Formation energy, minimum optical phonon frequency, maximum zone-centre phonon frequency without LO shift and longitudinal speed of sound calculated for crystals that contain silicon

For this part of the report, 14 crystals that contain silicon were calculated with SevenNet-0 in SevenNet, and their formation energy, minimum optical phonon frequency, maximum zone-centre phonon frequency without LO shift and longitudinal speed of sound are given in the table.

| crystal | formation energy (eV/atom) | min. optical phonon at Γ (cm⁻¹) | max. phonon at Γ, no LO shift (cm⁻¹) | longitudinal speed of sound (km/s) |
|---|---|---|---|---|
| SnSiO4 (F-43m) | −2.0390 | −115 | 1044.9 | 7.2 |
| Lu2HfSiO7 (Cm) | −3.4358 | 77 | 965.9 | 5.0 |
| SiGeSn2O8 (I-4) | −1.8119 | 92 | 810.0 | 6.2 |
| Mg4SiSnO8 (C2/m) | −2.4752 | 142 | 669.4 | 7.6 |
| HfCo2PtSi4 (Pm) | −0.5504 | 64 | 409.9 | 4.9 |
| ZrHfSi4 (C2/m) | −0.6190 | 84 | 404.2 | 6.0 |
| Ti2Pt2SiGe (Pmn2_1) | −0.9321 | 36 | 366.8 | 4.2 |
| TiRu2MoSi2 (Pmc2_1) | −0.6901 | 64 | 364.8 | 5.6 |
| Co3W3Si2Ge (P-6) | −0.3229 | 70 | 362.5 | 5.2 |
| Zr3Ni2PdSi3 (P3m1) | −0.5197 | 62 | 358.7 | 5.2 |
| VMoSi4 (C2/m) | −0.4999 | 102 | 353.1 | 7.4 |
| CoPt2RuSi4 (Pm) | −0.6574 | 61 | 344.0 | 4.6 |
| Pt2SiGe (P2_1/m) | −0.5954 | −28 | 342.5 | 3.3 |
| ZrTaSi2Ge2 (C2) | −0.4468 | 83 | 285.0 | 5.1 |

I found that a higher formation energy usually went together with a lower maximum zone-centre phonon frequency without LO shift. The trend was broken by Co3W3Si2Ge and Pt2SiGe: although the formation energy of Co3W3Si2Ge (−0.3229 eV/atom) was higher than that of Pt2SiGe (−0.5954 eV/atom), its maximum zone-centre phonon frequency without LO shift (362.5 cm⁻¹) was higher than that of Pt2SiGe (342.5 cm⁻¹). The mean formation energy was −2.4405 eV/atom for the 4 crystals that contain oxygen and −0.5834 eV/atom for the remaining ones. At the top end, the formation energy of Co3W3Si2Ge was −0.3229 eV/atom. At the bottom end was Lu2HfSiO7, with a formation energy of −3.4358 eV/atom. A negative entry in the phonon table marked an imaginary frequency. We took this to mean that the structure was not stable as it was set up.